Listed below are 8 point defects in crystals that contain hafnium, each with its distance to the site's neighbours, density of states near the Fermi level and change in volume per atom as calculated with PBE+D3(BJ) in VASP.

```
crystal      crystal structure                      defect  mean distance to neighbours (Å)  DOS within 0.4 eV of the Fermi level (states/eV per atom)  change in volume (%)
HfMoS4                   P-6m2                    6.25% Bi                           2.8889                                                      0.343                   1.6
HfTeSe                    P3m1                    8.33% Bi                           3.0501                                                      0.271                  -0.4
Hf4TiSe10                 C2/m                      25% Bi                           2.8921                                                      0.227                   3.2
ZrHf2TeSe5                P3m1  Bi-doped, cell of 36 atoms                           3.0716                                                      0.220                  -0.3
Hf3Ta2Se4S6               P3m1  As-doped, cell of 45 atoms                           2.6735                                                      0.344                  -0.7
HfTi4Se10                P-3m1                    3.33% Sb                           2.7921                                                      0.366                   0.2
HfTiTe2Se2                P3m1                      25% As                           2.6616                                                      0.410                  -2.9
Hf5Te4Se6                 P3m1                    6.67% In                           2.9643                                                      0.231                   1.2
```

Broadly, the distance to the site's neighbours and the density of states near the Fermi level move in opposite directions, with some exceptions. One exception is HfTeSe with 8.33% Bi: its distance to the site's neighbours is larger than that of Hf4TiSe10 with 25% Bi (3.0501 Å against 2.8921 Å), yet its density of states near the Fermi level, 0.271 states/eV per atom, is higher than that of Hf4TiSe10 with 25% Bi, 0.227 states/eV per atom. Although HfMoS4 with 6.25% Bi and Hf4TiSe10 with 25% Bi are almost alike in distance to the site's neighbours, at 2.8889 Å and 2.8921 Å, their densities of states near the Fermi level of 0.343 states/eV per atom and 0.227 states/eV per atom are clearly apart. Of the crystals listed, HfTiTe2Se2 with 25% As has the highest density of states near the Fermi level, 0.410 states/eV per atom, and Bi-doped ZrHf2TeSe5 the lowest, 0.220 states/eV per atom.